**Crystals of two elements and their formation energy, volume per atom and density of states near the Fermi level**

For 10 crystals of two elements, the formation energy, volume per atom and density of states near the Fermi level were calculated with SCAN. The program used was VASP. The table below shows the results.

```
crystal,formation energy (eV/atom),volume per atom (Å³),DOS within 0.2 eV of the Fermi level (states/eV per atom)
SiC (NiAs type),0.506,8.288,0.08
SnSb (zinc blende),0.251,39.224,1.01
InBi (R-3m),0.138,29.431,0.57
Al4Cu (I4/mmm),-0.110,14.822,0.33
Ta4W5 (P-3m1),-0.115,16.276,0.54
TiAl4 (I4/mmm),-0.187,16.131,0.47
TiC (WC type),-0.292,10.736,0.18
AlNi (P2_13),-0.744,11.817,0.32
NbS (NiAs type),-0.997,15.724,0.65
AlPt (CsCl type),-1.192,13.930,0.32
```

Crystals with a larger volume per atom mostly have a higher density of states near the Fermi level as well. This is a tendency, not a strict rule. Compare Ta4W5 and NbS. Ta4W5 has the larger volume per atom, 16.276 Å³ against 15.724 Å³. Its density of states near the Fermi level, however, is lower: 0.54 states/eV per atom against 0.65 states/eV per atom. SnSb has the highest density of states near the Fermi level, 1.01 states/eV per atom. SiC has the lowest, 0.08 states/eV per atom.